Results for films with (110) faces that contain selenium: mean nearest-neighbour distance and band gap

Using GPAW 26.7.0 with PBEsol, I obtained the mean nearest-neighbour distance and band gap of 20 films with (110) faces that contain selenium, listed in the table below.

```
crystal            crystal structure                     film  mean nearest-neighbour distance (Å)  band gap (eV)
TlCuSe2(110)                   I-42d                    6.2 Å                                2.403            0.3
LiAsSe2(110)                    C2/m                    5.4 Å                                2.446            0.4
TiSnSe4(110)                    Imma                    5.2 Å                                2.483            0.4
Hg2TeSe(110)                       –   9 Å, Te at the surface                                2.640            0.5
Ti3Sn3Se2S10(110)                  –   8 Å, Se at the surface                                2.403            0.6
Hg2SeS(110)                        –    9 Å, S at the surface                                2.529            0.6
GePbSeS(110)                  Pmn2_1                    7.6 Å                                2.608            0.6
InCuSe2(110)                   I-42d                    8.2 Å                                2.406            0.7
Na2Se3(110)                   Cmc2_1                   17.3 Å                                2.652            0.7
HfTiSe4(110)                I4_1/amd                    9.3 Å                                2.432            0.8
ScCuSe2(110)                   I-42d                    8.0 Å                                2.398            0.9
ZnSe2(110)                      Pa-3                    4.4 Å                                2.416            1.0
Rb2Se3(110)                   Cmc2_1                    6.2 Å                                2.767            1.3
CdSe(110)                zinc blende                    8.6 Å                                2.582            1.4
GeSe2(110)                     I-42d                   14.3 Å                                2.333            1.4
Cd3SeS2(110)                  Cmc2_1                   12.6 Å                                2.504            1.5
ZnSe(110)                          –  10 Å, Se at the surface                                2.402            1.8
CsYHgSe3(110)                   Cmcm                    8.1 Å                                2.778            2.2
GaAgSe2(110)                   I-42d                    4.2 Å                                2.406            2.2
MgZnSe2(110)                   I-42d                    4.1 Å                                2.400            2.7
```

- In this table I see no clear relation between the mean nearest-neighbour distance and the band gap.
- The mean nearest-neighbour distance of InCuSe2(110) (2.406 Å) is close to that of MgZnSe2(110) (2.400 Å), whereas the band gap is 0.7 eV for InCuSe2(110) and 2.7 eV for MgZnSe2(110).
- The smallest mean nearest-neighbour distance in this set is that of GeSe2(110) (2.333 Å), and the largest is that of CsYHgSe3(110) (2.778 Å).